Table of bulk modulus, mean nearest-neighbour distance and birefringence for crystals that contain rubidium

The table lists the bulk modulus, mean nearest-neighbour distance and birefringence of 10 crystals that contain rubidium, calculated with PBEsol in VASP.

```
crystal             bulk modulus (GPa)  mean nearest-neighbour distance (Å)  birefringence, extraordinary less ordinary index
RbLaO2 (R-3m)                       72                               2.5761                                            −0.164
Rb4HCl3 (P4/mmm)                    16                               3.1593                                            −0.003
CsRbSnCl6 (F-43m)                   12                               2.7079                                             0.000
Rb2SiF6 (Fm-3m)                     21                               1.9960                                             0.000
Rb3KCl4 (Pm-3m)                     17                               3.2404                                             0.000
Cs3RbF4 (Im-3m)                     32                               3.0683                                             0.000
RbKAlAgF6 (F-43m)                   57                               2.1108                                             0.000
RbPF6 (R-3)                         15                               1.7974                                             0.014
RbHf2AlO6 (P4/mmm)                 159                               2.0233                                             0.141
RbN3 (R-3m)                         16                               1.6353                                             0.368
```

Across the table, the mean nearest-neighbour distance tends to be smaller in crystals whose birefringence is higher. Rb3KCl4 departs from this pattern relative to RbLaO2. Its birefringence is higher, 0.000 against -0.164, while its mean nearest-neighbour distance is larger, 3.2404 Å against 2.5761 Å. The birefringence is highest for RbN3 (0.368) and lowest for RbLaO2 (-0.164).